## Net spin moments per atom for a set of crystals of space group P2/m

Below are net spin moments per atom of 9 crystals of space group P2/m, calculated with HSE06 using VASP 6.6.1. The crystal structures were relaxed beforehand with rev-vdW-DF2. Unlike the other columns, the mean atomic mass needs no calculation beyond the formula.

| crystal | net moment per atom (μB) | mean atomic mass (u) |
|---|---|---|
| MnTeS | 1.06 | 71.5 |
| CrPt3Se8 | 0.21 | 105.8 |
| NbCrTe4 | 0.46 | 109.2 |
| MnZnBr4 | 0.83 | 73.3 |
| MnPtS4 | 0.50 | 63.0 |
| MnCdCl4 | 0.83 | 51.5 |
| MnSeS | 1.00 | 55.3 |
| HfCrTe2S2 | 0.44 | 91.6 |
| CrPtTe4 | 0.47 | 126.2 |

Of all entries, MnTeS has the largest net spin moment per atom (1.06 μB) and CrPt3Se8 the smallest (0.21 μB). Crystals with a larger net spin moment per atom mostly have a lower mean atomic mass. MnTeS and MnCdCl4 go against this: MnTeS has the larger net spin moment per atom of the two (1.06 μB against 0.83 μB), yet its mean atomic mass is higher, 71.5 u against 51.5 u. CrPtTe4 and CrPt3Se8 are another exception. CrPtTe4 has the larger net spin moment per atom (0.47 μB against 0.21 μB), yet its mean atomic mass is higher, at 126.2 u compared with 105.8 u. Split by whether they contain chromium, the crystals differ in mean net spin moment per atom: 0.40 μB for those 4, 0.84 μB for the others.